The table lists minimum direct gap and ionisation energy for 9 films that contain gallium. All values were obtained from PBEsol calculations in Quantum ESPRESSO 7.5. The structures used here come from relaxations with PBE.

| crystal | crystal structure | film | minimum direct gap (eV) | ionisation energy (eV) |
|---|---|---|---|---|
| Al3GaO6(100) | – | 12 Å, Ga at the surface | 3.61 | 7.18 |
| AlGaAsN(11-20) | P3m1 | 3.6 Å | 2.14 | 5.51 |
| GaInP2(11-20) | P3m1 | 8.1 Å | 1.61 | 5.45 |
| GaP(110) | zinc blende | 5.8 Å | 0.85 | 5.44 |
| GaInAsP(11-20) | P3m1 | 8.3 Å | 1.34 | 5.29 |
| GaInN2(010) | Pmc2_1 | 5.9 Å | 0.96 | 5.24 |
| Al2Ga2InAs5(11-20) | R3m | 8.2 Å | 1.22 | 5.13 |
| Ga3SbP2(010) | Imm2 | 12.2 Å | 0.64 | 4.58 |
| GaSb(110) | – | 13 Å, Sb at the surface | 0.50 | 4.53 |

In general, ionisation energy and minimum direct gap rise together in this set. An exception is GaP(110), whose ionisation energy of 5.44 eV exceeds that of Al2Ga2InAs5(11-20) (5.13 eV), yet whose minimum direct gap (0.85 eV) is smaller than that of Al2Ga2InAs5(11-20) (1.22 eV). Crystals that contain aluminium (3 in total) have a mean minimum direct gap of 2.32 eV, against 0.98 eV for the others. The largest minimum direct gap in the table belongs to Al3GaO6(100) (3.61 eV), the smallest to GaSb(110) (0.50 eV). For AlGaAsN(11-20) and GaP(110), the ionisation energies almost coincide at 5.51 eV and 5.44 eV, while the minimum direct gaps are 2.14 eV and 0.85 eV.